### Calculated net spin moment per atom and band gap on the k-point mesh of crystals of space group P2_1/m

The following table reports calculated net spin moment per atom and band gap on the k-point mesh for 8 crystals of space group P2_1/m. The calculations were made with r2SCAN, and VASP 6.6.1 was used throughout. Structural relaxation preceded these calculations and was carried out with PBE+U. A gap below 0.1 eV counts as zero.

```
crystal     net moment per atom (μB)  gap on the k-point mesh (eV)
Rb2NaVO4                         0.0                          4.11
Rb2VTlO4                         0.0                          3.64
LiVSiO5                          0.0                          2.05
FeCoP2O8                         0.1                          0.99
CdCo2O3                          0.0                          0.00
Mn3PtO7                          0.8                          0.00
Ca2MnCr3O9                       0.7                          0.00
V3PbO7                           0.3                          0.00
```

Of the crystals listed, 4 contain vanadium. Their mean net spin moment per atom is 0.1 μB, compared with 0.4 μB for the others. A tendency is apparent: the net spin moment per atom is mostly smaller in those crystals where the band gap on the k-point mesh is larger. An exception is found in FeCoP2O8 and CdCo2O3. The band gap on the k-point mesh of FeCoP2O8 is larger (0.99 eV against 0.00 eV), but its net spin moment per atom, at 0.1 μB, is larger than that of CdCo2O3, at 0.0 μB.